# Calculated formation energy, density of states near the Fermi level and Fermi velocity for crystals that contain nitrogen

This table gives 9 crystals that contain nitrogen with their formation energy, density of states near the Fermi level and Fermi velocity, calculated in VASP 6.6.1 with PBE.

```
crystal    structure  formation energy (eV/atom)  DOS within 0.2 eV of the Fermi level (states/eV per atom)  mean Fermi velocity (×10⁵ m/s)
TcN      zinc blende                      0.0537                                                       0.62                            2.40
HfCrCN          P3m1                     -0.4195                                                       0.42                            3.02
TaRuN2         P-6m2                     -0.0569                                                       0.94                            2.51
Mn2BrN          R-3m                     -0.0580                                                       0.57                            2.53
TcN        rock salt                      0.4954                                                       1.06                            4.04
ZrHfCN           R3m                     -1.4202                                                       0.25                            8.37
VCdN2           R-3m                     -0.0867                                                       0.44                            1.99
TiPtN2          R-3m                     -0.0500                                                       0.63                            3.81
HfWN2          P-3m1                     -0.7690                                                       0.22                            4.15
```

Density of states near the Fermi level tends to be higher where formation energy is higher. One exception: the formation energy of TcN (zinc blende) is higher than that of TaRuN2, 0.0537 eV/atom against -0.0569 eV/atom, yet its density of states near the Fermi level, 0.62 states/eV per atom, is lower than 0.94 states/eV per atom. Formation energy is almost the same for TaRuN2 and Mn2BrN, -0.0569 eV/atom and -0.0580 eV/atom, while density of states near the Fermi level differs clearly: 0.94 states/eV per atom against 0.57 states/eV per atom. The highest density of states near the Fermi level belongs to TcN (rock salt) (1.06 states/eV per atom), the lowest density of states near the Fermi level to HfWN2 (0.22 states/eV per atom). For the 3 crystals that contain hafnium, mean density of states near the Fermi level is 0.30 states/eV per atom. For all others it is 0.71 states/eV per atom.